**Crystals of space group Pm-3m: density, volume per atom and formation energy**

We calculated the density, volume per atom and formation energy of 14 crystals of space group Pm-3m with r2SCAN, using the unnamed plane-wave code, and list them in the table. The mean atomic mass needs no calculation of the crystal, since it follows from the formula alone.

\begin{tabular}{lrrrr}
\hline
crystal & mean atomic mass (u) & density (g/cm³) & volume per atom (Å³) & formation energy (eV/atom) \\
\hline
CdPb3S4 & 107.78 & 7.12 & 25.154 & -0.6475 \\
La3YO & 104.33 & 6.19 & 28.008 & -1.2361 \\
TaW3C4 & 97.56 & 15.35 & 10.555 & -0.0028 \\
SrPb3O4 & 96.65 & 9.14 & 17.568 & -1.5304 \\
Lu3ZrS4 & 93.05 & 8.16 & 18.932 & -1.9613 \\
Lu3ZrP4 & 92.50 & 7.61 & 20.172 & -1.7433 \\
Pd4C & 87.54 & 10.55 & 13.777 & 0.2262 \\
ZnIn3Se3S & 84.85 & 6.17 & 22.834 & -0.5295 \\
In4SeS3 & 79.30 & 5.68 & 23.166 & -0.5431 \\
Ag4BrCl3 & 77.22 & 5.81 & 22.076 & -0.6144 \\
Al8NiAg7 & 64.35 & 6.83 & 15.636 & 0.0013 \\
Li8Te3O & 37.86 & 3.38 & 18.616 & -1.2051 \\
Li8Se3O & 25.70 & 2.82 & 15.125 & -1.4454 \\
Li8S3O & 13.97 & 1.74 & 13.370 & -1.5535 \\
\hline
\end{tabular}

Among these crystals, Lu3ZrS4 has the lowest formation energy, -1.9613 eV/atom, and Pd4C the highest, 0.2262 eV/atom. In this table, the density and the formation energy show no clear relation to each other.